**Computed product of resistivity and mean free path and lattice parameter b of crystals of space group Cmcm**

The table summarizes the product of resistivity and mean free path and lattice parameter b computed for 10 crystals of space group Cmcm, using the PBEsol method as implemented in GPAW 26.7.0.

| crystal | resistivity × mean free path (×10⁻¹⁶ Ω m²) | b (Å) |
|---|---|---|
| SrSi | 33.50 | 11.282 |
| TaB | 13.95 | 8.654 |
| ZrNi | 14.22 | 9.863 |
| CaGe | 24.39 | 10.773 |
| CrB | 6.52 | 7.778 |
| CaGa | 17.87 | 11.496 |
| VB | 12.78 | 7.988 |
| CaSi | 24.07 | 10.675 |
| CaSn | 25.57 | 11.459 |
| WB | 6.98 | 8.452 |

As a general tendency, crystals whose product of resistivity and mean free path is larger also have a larger lattice parameter b. An exception is provided by SrSi and CaGa: SrSi has the larger product of resistivity and mean free path (33.50 ×10⁻¹⁶ Ω m² against 17.87 ×10⁻¹⁶ Ω m²), yet its lattice parameter b is smaller (11.282 Å against 11.496 Å). Averaged over the 4 crystals that contain boron, the product of resistivity and mean free path amounts to 10.06 ×10⁻¹⁶ Ω m². The average over the rest of the table is 23.27 ×10⁻¹⁶ Ω m².